# On the mean nearest-neighbour distance, density and formation energy of crystals of space group Pm

We consider here 15 crystals of space group Pm, whose mean nearest-neighbour distance, density and formation energy were computed with PBEsol in the unnamed code and are listed in the table that follows.

| crystal | mean nearest-neighbour distance (Å) | density (g/cm³) | formation energy (eV/atom) |
|---|---|---|---|
| Mg3CdO4 | 1.99 | 4.02 | -2.228 |
| Hf3Nb2Cr3N8 | 2.11 | 10.15 | -1.182 |
| Mg4Te3Se | 2.68 | 3.69 | -0.914 |
| Hf3Ti4TaSi8 | 2.51 | 7.64 | -0.823 |
| Ti3CoNi4Si4 | 2.33 | 6.18 | -0.783 |
| Hf2Ti5IrSi8 | 2.49 | 7.06 | -0.766 |
| TiSi2Ge3N8 | 1.79 | 4.31 | -0.684 |
| Pt8Si3Ge | 2.38 | 16.18 | -0.587 |
| Pt4SiGe3 | 2.46 | 13.43 | -0.561 |
| In4Se3S | 2.61 | 6.05 | -0.484 |
| Al2Ga4SbN5 | 1.98 | 5.45 | -0.365 |
| Al2Ga4SbP5 | 2.38 | 3.92 | -0.350 |
| Al2Ga4SbAs5 | 2.46 | 4.84 | -0.286 |
| Al2Ga4Sb3P3 | 2.43 | 4.51 | -0.214 |
| AlGa2BAs2N2 | 1.89 | 5.07 | -0.214 |

No crystal in the table exceeds Pt8Si3Ge in density (16.18 g/cm³), and none falls below Mg4Te3Se (3.69 g/cm³). The density does not appear to follow the formation energy in any consistent way here. A mean density of 11.31 g/cm³ is found for the 3 crystals that contain germanium, and one of 5.71 g/cm³ for the remaining crystals.